### Table of mean nearest-neighbour distance and surface energy for films with (110) faces

Using SevenNet with SevenNet-0+D3(BJ), we computed mean nearest-neighbour distance and surface energy for 13 films with (110) faces. The values follow.

```json
[
  {"crystal": "CsF(110)", "crystal structure": "rock salt", "film": "12.6 Å", "mean nearest-neighbour distance (Å)": 2.8996, "surface energy (J/m²)": 0.38},
  {"crystal": "GaSb(110)", "crystal structure": "zinc blende", "film": "10.7 Å", "mean nearest-neighbour distance (Å)": 2.6422, "surface energy (J/m²)": 0.59},
  {"crystal": "CdSe(110)", "crystal structure": "zinc blende", "film": "8.6 Å", "mean nearest-neighbour distance (Å)": 2.6162, "surface energy (J/m²)": 0.45},
  {"crystal": "GaCuTe2(110)", "crystal structure": "I-42d", "film": "4.2 Å", "mean nearest-neighbour distance (Å)": 2.5435, "surface energy (J/m²)": 0.45},
  {"crystal": "InP(110)", "crystal structure": "zinc blende", "film": "8.3 Å", "mean nearest-neighbour distance (Å)": 2.5239, "surface energy (J/m²)": 0.74},
  {"crystal": "MgSnP2(110)", "crystal structure": "I-42d", "film": "6.3 Å", "mean nearest-neighbour distance (Å)": 2.4881, "surface energy (J/m²)": 0.83},
  {"crystal": "ScNiSb(110)", "crystal structure": "half-Heusler", "film": "4.3 Å", "mean nearest-neighbour distance (Å)": 2.4855, "surface energy (J/m²)": 1.50},
  {"crystal": "YScN2(110)", "crystal structure": "P4/mmm", "film": "4.7 Å", "mean nearest-neighbour distance (Å)": 2.1963, "surface energy (J/m²)": 1.30},
  {"crystal": "Ba2YNbO6(110)", "crystal structure": "Fm-3m", "film": "8.9 Å", "mean nearest-neighbour distance (Å)": 2.1765, "surface energy (J/m²)": 1.44},
  {"crystal": "GaAlN2(110)", "crystal structure": "P4/mmm", "film": "10.4 Å", "mean nearest-neighbour distance (Å)": 2.0338, "surface energy (J/m²)": 1.31},
  {"crystal": "SrB6(110)", "crystal structure": "Pm-3m", "film": "11.8 Å", "mean nearest-neighbour distance (Å)": 1.8800, "surface energy (J/m²)": 2.63},
  {"crystal": "Sc2Si2O7(110)", "crystal structure": "C2/m", "film": "5.1 Å", "mean nearest-neighbour distance (Å)": 1.7143, "surface energy (J/m²)": 1.22},
  {"crystal": "SiCO4(110)", "crystal structure": "C222_1", "film": "4.4 Å", "mean nearest-neighbour distance (Å)": 1.4378, "surface energy (J/m²)": 0.62}
]
```

- The largest mean nearest-neighbour distance belongs to CsF(110) (2.8996 Å), the smallest to SiCO4(110) (1.4378 Å).
- Where the surface energy is higher, the mean nearest-neighbour distance is usually smaller.
- This does not hold for ScNiSb(110) and SiCO4(110). Although ScNiSb(110) has the higher surface energy (1.50 J/m² against 0.62 J/m²), its mean nearest-neighbour distance of 2.4855 Å is larger than the 1.4378 Å of SiCO4(110).